Below are 13 crystals of space group R3m with their elastic constant C44, Poisson's ratio, longitudinal speed of sound and elastic constant C13, as calculated using MACE with MACE-MPA-0.

| crystal | C44 (GPa) | Poisson's ratio | longitudinal speed of sound (km/s) | C13 (GPa) |
|---|---|---|---|---|
| In5As2P2N | 20.6 | 0.337 | 4.33 | 42.5 |
| Si9Ge5 | 40.2 | 0.259 | 6.42 | 39.2 |
| ZnSiN2 | 68.5 | 0.274 | 7.75 | 75.3 |
| Ge2SnC | 29.8 | 0.339 | 4.81 | 56.5 |
| Mn2TeSe | 11.3 | 0.336 | 3.57 | 25.3 |
| ScTaPd2Sn2 | 36.3 | 0.352 | 4.38 | 92.4 |
| Cu4SiP10 | 29.5 | 0.298 | 5.63 | 46.6 |
| Mg2Hg2SeS3 | 13.7 | 0.351 | 3.81 | 32.3 |
| Al4Bi3AsO12 | 20.1 | 0.353 | 4.76 | 23.3 |
| Ge4Te3Se | 16.0 | 0.294 | 2.97 | 22.4 |
| CdGeN2 | 31.0 | 0.350 | 5.16 | 97.3 |
| InB4Sb5 | 19.0 | 0.352 | 4.48 | 60.0 |
| WSiC2 | 71.3 | 0.287 | 5.85 | 123.3 |

Elastic constant C44 and longitudinal speed of sound tend to rise together here, with some exceptions. Compare ScTaPd2Sn2 with Cu4SiP10. The elastic constant C44 of ScTaPd2Sn2 is higher (36.3 GPa against 29.5 GPa), yet its longitudinal speed of sound (4.38 km/s) is lower than that of Cu4SiP10 (5.63 km/s). Splitting the table, the 4 crystals that contain silicon average 6.41 km/s in longitudinal speed of sound, while the remaining ones average 4.25 km/s. Longitudinal speed of sound ranges from 2.97 km/s for Ge4Te3Se up to 7.75 km/s for ZnSiN2.